## Computed minimum direct gaps for crystals that contain lutetium

Calculations with B3LYP in VASP gave the minimum direct gaps of 10 crystals that contain lutetium, which are collected in the table below. Prior to these calculations, PBEsol had been used to relax the crystal structures. No calculation was needed for the mean atomic mass, which was derived from the formula of each crystal.

```
crystal	structure	mean atomic mass (u)	minimum direct gap (eV)
Lu2O3	R-3c	79.59	6.328
LaLuO3	P3m1	72.38	6.489
La2LuYO6	P3m1	63.77	5.540
La2LuYO6	Pm	63.77	5.763
LuSc2InN4	P2/m	54.47	2.282
LuScO3	P3m1	53.58	6.242
Lu2ScAlO6	P4/mmm	51.79	4.555
LuVO4	I4_1/a	48.32	4.342
LuScSi2O7	C2	35.28	7.073
LuH3O3	P6_3	32.28	6.117
```

- The minimum direct gap ranged from 2.282 eV for LuSc2InN4 to 7.073 eV for LuScSi2O7.
- Knowing the minimum direct gap of a crystal in this table gave little indication of its mean atomic mass.
- For Lu2O3 and LuScO3, the minimum direct gap was close (6.328 eV and 6.242 eV), whereas the mean atomic mass was not: 79.59 u for Lu2O3 and 53.58 u for LuScO3.